# Lattice parameter b and net spin moment per atom of crystals of space group Pnma that contain tin

Calculations with PBE+U in VASP 6.6.1 gave the lattice parameter b and net spin moment per atom of 14 crystals of space group Pnma that contain tin, which are collected in the table.

| crystal | b (Å) | net moment per atom (μB) |
|---|---|---|
| KFeSnO4 | 6.03 | 0.0 |
| GdCu5Sn | 5.05 | 0.0 |
| Cs2CoSnO3 | 6.37 | 0.4 |
| GdCoSn | 4.47 | 2.4 |
| MnZnSnO4 | 6.35 | 0.0 |
| MnSnBO4 | 5.88 | 0.6 |
| GdCo2Sn4 | 4.35 | 1.0 |
| KNiSnO4 | 6.30 | 0.0 |
| EuAl2GeSn | 4.40 | 1.4 |
| GdAu2Sn4 | 4.36 | 1.1 |
| EuAg2Sn3Sb | 4.76 | 1.0 |
| GdNiSn | 4.50 | 0.0 |
| CaNiSnO4 | 6.17 | 0.3 |
| EuNi2Sn3Pb | 4.49 | 1.0 |

The lattice parameter b ranges from 4.35 Å for GdCo2Sn4 to 6.37 Å for Cs2CoSnO3. A larger net spin moment per atom mostly goes together with a smaller lattice parameter b in this table. Cs2CoSnO3 and KFeSnO4 do not follow the tendency. The net spin moment per atom is 0.4 μB for Cs2CoSnO3 and 0.0 μB for KFeSnO4, so larger for Cs2CoSnO3, while the lattice parameter b of Cs2CoSnO3 (6.37 Å) is larger than that of KFeSnO4 (6.03 Å). The 6 crystals that contain oxygen have a mean lattice parameter b of 6.18 Å. The others have a mean of 4.55 Å. It should be recorded that calculations of this type do not settle whether the crystals can be made, and some have not been made.